Bulk modulus, mean nearest-neighbour distance, shear modulus and lattice parameter c for a set of crystals of the NiAs type

For 14 crystals of the NiAs type, I calculated the bulk modulus, mean nearest-neighbour distance, shear modulus and lattice parameter c with PET-OMAD-S in UPET. The results are in the table below.

| crystal | bulk modulus (GPa) | mean nearest-neighbour distance (Å) | shear modulus (GPa) | c (Å) |
|---|---|---|---|---|
| NiS | 145.19 | 2.34 | 20 | 5.08 |
| NiTe | 107.62 | 2.62 | 36 | 5.19 |
| PtSi | 184.50 | 2.51 | 56 | 5.28 |
| PdSi | 158.12 | 2.49 | 40 | 5.40 |
| ScN | 191.70 | 2.26 | 131 | 5.46 |
| PtPb | 97.91 | 2.79 | 22 | 5.48 |
| PtBi | 110.27 | 2.81 | 31 | 5.49 |
| AlP | 110.41 | 2.51 | 39 | 5.72 |
| TiO | 234.85 | 2.14 | 176 | 5.75 |
| VAs | 146.15 | 2.47 | 98 | 6.52 |
| BaO | 71.25 | 2.72 | 28 | 6.57 |
| ScSe | 82.37 | 2.71 | 41 | 6.59 |
| SiSn | 66.98 | 2.81 | 23 | 6.92 |
| AlRh | 170.66 | 2.54 | 64 | 7.66 |

Crystals with a higher bulk modulus tend, on the whole, to have a smaller mean nearest-neighbour distance. For PtSi and NiS the tendency is reversed. The bulk modulus is 184.50 GPa for PtSi and 145.19 GPa for NiS, while the mean nearest-neighbour distance is 2.51 Å and 2.34 Å, so that the mean nearest-neighbour distance of PtSi is larger despite its higher bulk modulus. The tendency does not hold for PtBi and ScSe either. Of these two, PtBi has the higher bulk modulus (110.27 GPa versus 82.37 GPa), and yet its mean nearest-neighbour distance of 2.81 Å is larger than that of ScSe, which is 2.71 Å.